The table lists the elastic constant C44, shear modulus and bulk modulus of 11 crystals that contain sulfur, calculated with r2SCAN+rVV10 in the unnamed plane-wave code. Unlike the other columns, the mean atomic mass is taken from the formula.

```
crystal	structure	mean atomic mass (u)	C44 (GPa)	shear modulus (GPa)	bulk modulus (GPa)
In2S3	R-3c	65.2	23.2	28.09	86.2
WS2	P6_3/mmc	82.7	16.0	43.24	60.4
WMoSe2S2	P-6m2	83.6	15.7	38.86	54.8
Mo4Te3Se4S	P3m1	92.9	15.9	32.96	46.2
InGe2BiS5	P3m1	69.9	16.3	16.01	38.9
InGe2SbS5	P3m1	60.2	18.8	18.78	38.7
ZrS2	CdI2 type	51.8	10.1	25.83	37.7
Hf2SeS3	P3m1	88.7	10.4	26.52	37.7
SiGeS4	P-4m2	38.2	12.5	20.99	35.8
TiSiS4	P-4m2	34.0	9.9	17.57	30.9
CS2	Pa-3	25.4	4.4	3.54	7.5
```

In2S3 tops the table in bulk modulus with 86.2 GPa, while CS2 is at the bottom with 7.5 GPa. Bulk modulus and elastic constant C44 mostly rise together: a higher bulk modulus usually means a higher elastic constant C44. WMoSe2S2 and InGe2SbS5 are an exception. With 54.8 GPa against 38.7 GPa, WMoSe2S2 has the higher bulk modulus, yet its elastic constant C44 of 15.7 GPa is lower than the 18.8 GPa of InGe2SbS5. Calculations like these leave open whether all the crystals can be made. Some of them exist only on paper.